Calculations with LDA, run in VASP, gave the density of states near the Fermi level and work function of 10 films that contain iron, which are listed in the table. The crystal structures had been relaxed beforehand with PBEsol.

```
crystal         crystal structure                     film  DOS within 0.2 eV of the Fermi level (states/eV per atom)  work function (eV)
LaFeSi(100)                P4/nmm                   10.1 Å                                                      1.295                3.43
AlFe(110)               CsCl type                    8.0 Å                                                      1.108                4.80
MnAl2Fe(110)               P4/mmm                    8.1 Å                                                      1.000                4.81
Ti3ZnFe2(110)                   –  12 Å, Zn at the surface                                                      0.835                4.96
Ti3CrFe2(110)                   –  12 Å, Cr at the surface                                                      0.873                4.98
FePdSi4(11-20)               R-3m                    7.5 Å                                                      0.554                4.99
FeNi3(100)                 I4/mmm                    7.0 Å                                                      1.207                5.06
Fe2CoNi(110)               P4/mmm                    8.1 Å                                                      0.963                5.09
Fe2Co(010)                      –   8 Å, Fe at the surface                                                      1.130                5.21
FeNi2Pt(110)                 Pmmm                    6.3 Å                                                      1.145                5.52
```

The density of states near the Fermi level did not follow the work function in any clear way across these crystals. With a work function of 4.99 eV for FePdSi4(11-20) and 5.06 eV for FeNi3(100), the two crystals were close in work function, yet their density of states near the Fermi level came out clearly apart, at 0.554 states/eV per atom and 1.207 states/eV per atom.